Below you find the substitution energy and density of states near the Fermi level of 11 nitrogen-doped crystals. None of these values were measured. They were calculated with PBE in VASP.

| crystal | crystal structure | defect | substitution energy (eV) | DOS within 0.4 eV of the Fermi level (states/eV per atom) |
|---|---|---|---|---|
| NbSiC2 | R3m | N-doped, cell of 28 atoms | -1.7 | 0.419 |
| SnC | P3m1 | N-doped, cell of 24 atoms | -0.1 | 0.152 |
| TiTaC2 | R-3m | N-doped, cell of 28 atoms | -1.2 | 0.309 |
| TiNbInC | P-6m2 | N-doped, cell of 32 atoms | -1.2 | 0.411 |
| NiAsSe | P2_13 | N-doped, cell of 24 atoms | 2.7 | 0.499 |
| HfMoC | P3m1 | N-doped, cell of 27 atoms | -1.2 | 0.553 |
| TaSi5C6 | P3m1 | N-doped, cell of 48 atoms | -0.8 | 0.205 |
| TiB | Pnma | N-doped, cell of 32 atoms | 0.2 | 0.506 |
| TiNbIr2O8 | Cmmm | N-doped, cell of 24 atoms | 2.5 | 0.318 |
| Ge7C | P-43m | N-doped, cell of 32 atoms | -0.2 | 0.165 |
| ZrTa6C7 | R-3m | N-doped, cell of 42 atoms | -1.3 | 0.306 |

The substitution energy is highest for N-doped NiAsSe. Its value is 2.7 eV. The substitution energy is lowest for N-doped NbSiC2. Its value is -1.7 eV. The density of states near the Fermi level and the substitution energy do not follow each other in any clear way. Knowing one does not tell you the other in this table. The density of states near the Fermi level hardly differs between N-doped NiAsSe (0.499 states/eV per atom) and N-doped TiB (0.506 states/eV per atom). The substitution energy differs clearly: 2.7 eV for N-doped NiAsSe, 0.2 eV for N-doped TiB. Let us compare averages. The 8 crystals that contain carbon have a mean substitution energy of -1.0 eV. The rest have a mean substitution energy of 1.8 eV. We treat only neutral defects. The defect energies are given for exchange of atoms with the pure elements.